# Point defects in crystals that contain nitrogen: calculated maximum gap near the Fermi level and maximum atomic spin moment

The following table reports calculated maximum gap near the Fermi level and maximum atomic spin moment for 13 point defects in crystals that contain nitrogen, obtained with PBE in SIESTA. Prior to these calculations, the crystal structures were relaxed with PBEsol.

| crystal | crystal structure | defect | max. gap near the Fermi level (eV) | max. spin moment of an atom (μB) |
|---|---|---|---|---|
| Sc3Al2N5 | C2/m | Si-doped, cell of 30 atoms | 0.374 | 0.317 |
| GaN | wurtzite | Pb-doped, cell of 36 atoms | 1.159 | 0.176 |
| CrH12IN4Cl2 | C2/m | S-doped, cell of 40 atoms | 1.191 | 2.785 |
| Sc3GaN4 | P-43m | Sc vacancy, cell of 31 atoms | 1.288 | 0.549 |
| AlGa5N6 | Cm | Ga vacancy (site 4 of 5), cell of 35 atoms | 1.639 | 0.654 |
| Hf3N4 | I-43d | Hf vacancy, cell of 27 atoms | 1.644 | 0.505 |
| Al5BN6 | R3 | Pb-doped, cell of 48 atoms | 1.845 | 0.157 |
| Ge2SiN4 | P2_1/m | Ge vacancy (site 1 of 2), cell of 27 atoms | 2.106 | 0.962 |
| Si3N4 | P31c | N vacancy (site 2 of 4), cell of 27 atoms | 2.330 | 0.208 |
| MgSiN2 | I-42d | Mg vacancy, cell of 31 atoms | 2.498 | 0.455 |
| Si3Ge3N8 | Pm | Ge vacancy (site 1 of 3), cell of 27 atoms | 2.579 | 0.913 |
| AlN | wurtzite | N vacancy, cell of 47 atoms | 2.934 | 0.294 |
| Si2GeN4 | I-42d | Al-doped, cell of 28 atoms | 3.188 | 0.120 |

We find no evident connection between the maximum gap near the Fermi level and the maximum atomic spin moment for this set of crystals.